Below are the lattice parameter a and density of 6 crystals of space group P422. The calculations used PET-OMat-S as implemented in UPET. Unlike the other columns, the mean atomic mass is fixed by the formula alone.

\begin{tabular}{lrrr}
\hline
crystal & mean atomic mass (u) & a (Å) & density (g/cm³) \\
\hline
TaWTe8 & 138.56 & 6.76 & 7.70 \\
TiWTe8 & 125.25 & 6.58 & 7.15 \\
ZrHfSn2O8 & 52.93 & 5.21 & 7.64 \\
ZrHfGe2O8 & 45.25 & 5.16 & 7.15 \\
ZrHfTi2O8 & 41.12 & 5.12 & 6.39 \\
ZrHfSi2O8 & 37.82 & 5.11 & 6.36 \\
\hline
\end{tabular}

Every crystal holds the same rank in mean atomic mass as in lattice parameter a. The lattice parameter a ranges from 5.11 Å for ZrHfSi2O8 to 6.76 Å for TaWTe8. Down the group, the lattice parameter a rises without a break: ZrHfSi2O8 5.11 Å, ZrHfGe2O8 5.16 Å, ZrHfSn2O8 5.21 Å.